**Crystals of space group I-4m2: volume per atom, Poisson's ratio, Young's modulus and elastic constant C44**

Here we compare 11 crystals of space group I-4m2. For each one the table gives the volume per atom, Poisson's ratio, Young's modulus and elastic constant C44. The values come from PBEsol calculations in Quantum ESPRESSO 7.5.

| crystal | volume per atom (Å³) | Poisson's ratio | Young's modulus (GPa) | C44 (GPa) |
|---|---|---|---|---|
| Mg3SeS2 | 23.7 | 0.36 | 46.04 | 25.3 |
| AlIn2As3 | 26.3 | 0.29 | 77.85 | 39.5 |
| Al2GaBiAs2 | 25.6 | 0.27 | 82.64 | 39.7 |
| In2BAsP2 | 20.8 | 0.32 | 86.03 | 38.0 |
| HfBN2Cl | 13.3 | 0.40 | 89.60 | 15.1 |
| Al5As3P2 | 21.9 | 0.27 | 106.78 | 54.3 |
| Ga3SbP2 | 22.6 | 0.25 | 106.92 | 52.0 |
| AlGa2AsP2 | 21.0 | 0.25 | 118.03 | 59.9 |
| SiGeSn2O8 | 11.1 | 0.32 | 213.08 | 72.1 |
| AlB2P3 | 14.2 | 0.22 | 224.31 | 100.0 |
| B3AsN2 | 8.1 | 0.16 | 519.37 | 253.3 |

B3AsN2 shows the smallest volume per atom, 8.1 Å³. AlIn2As3 shows the largest, 26.3 Å³. As a rule, a larger volume per atom comes with a lower Young's modulus. The rule is a tendency, not a law. An exception is Ga3SbP2 against In2BAsP2. Its volume per atom is larger (22.6 Å³ against 20.8 Å³), yet its Young's modulus is higher (106.92 GPa against 86.03 GPa).